We ran MACE-MPA-0+D3(BJ) calculations in MACE on 9 point defects in crystals that contain selenium, and the table shows the resulting change in volume per atom and distance to the site's neighbours.

| crystal | crystal structure | defect | change in volume (%) | mean distance to neighbours (Å) |
|---|---|---|---|---|
| Bi2SeO2 | I4/mmm | 20% Te | 1.54 | 3.57 |
| Ga2TeSe | Cm | I-doped, cell of 36 atoms | 0.03 | 2.81 |
| Zn6Te5Se | P3m1 | 6.67% Sb | -0.01 | 2.61 |
| GaInSe2 | R3m | 7.14% Sb | 0.41 | 2.77 |
| MgZnSe2 | R-3m | Cu-doped, cell of 28 atoms | -0.64 | 2.63 |
| SrSe | I4/mmm | K-doped, +3% biaxial strain in the (001) plane, cell of 32 atoms | 0.59 | 3.25 |
| SnSeS | P-3m1 | 25% Ta, −0.8% biaxial strain in the (0001) plane | -0.68 | 2.59 |
| WSe2 | P6_3/mmc | As-doped, +4.5% biaxial strain in the (0001) plane, cell of 24 atoms | -0.54 | 2.54 |
| Bi4Se3 | R-3m | Te-doped, +0.8% biaxial strain in the (0001) plane, cell of 28 atoms | 0.89 | 3.17 |

Sorting the table by distance to the site's neighbours shows the change in volume per atom mostly rising with it, so crystals with a larger distance to the site's neighbours usually have a larger change in volume per atom. I-doped Ga2TeSe and GaInSe2 with 7.14% Sb break the pattern: I-doped Ga2TeSe has the larger distance to the site's neighbours of the two (2.81 Å versus 2.77 Å), and still its change in volume per atom (0.03 %) is smaller than that of GaInSe2 with 7.14% Sb (0.41 %). Of all the crystals in the table, Bi2SeO2 with 20% Te has the largest change in volume per atom at 1.54 %, while SnSeS with 25% Ta has the smallest at -0.68 %.